We calculated the lattice parameter a and longitudinal speed of sound of 9 crystals of space group Pm-3m that contain iodine with PET-OMAD-S, using UPET 0.3.1, and the results are given below.

| crystal | a (Å) | longitudinal speed of sound (km/s) |
|---|---|---|
| K4IF3 | 6.0789 | 3.730 |
| K4ICl3 | 6.4952 | 3.416 |
| KLi3I4 | 6.3042 | 2.891 |
| RbLi3I4 | 6.4778 | 2.811 |
| K4I3Cl | 6.8575 | 2.750 |
| CsNa3I4 | 6.9095 | 2.430 |
| Rb3KI4 | 7.2314 | 2.203 |
| Cs3NaI4 | 7.4434 | 2.108 |
| CsRb3I4 | 7.3928 | 2.027 |

As a tendency, crystals with a larger lattice parameter a showed a lower longitudinal speed of sound. One exception was K4ICl3: its lattice parameter a was larger than that of KLi3I4 (6.4952 Å against 6.3042 Å), yet its longitudinal speed of sound was higher (3.416 km/s against 2.891 km/s). The mean longitudinal speed of sound was 2.188 km/s for the 3 crystals that contain caesium, against 2.967 km/s for the rest. The longitudinal speed of sound ranged from 2.027 km/s for CsRb3I4 to 3.730 km/s for K4IF3.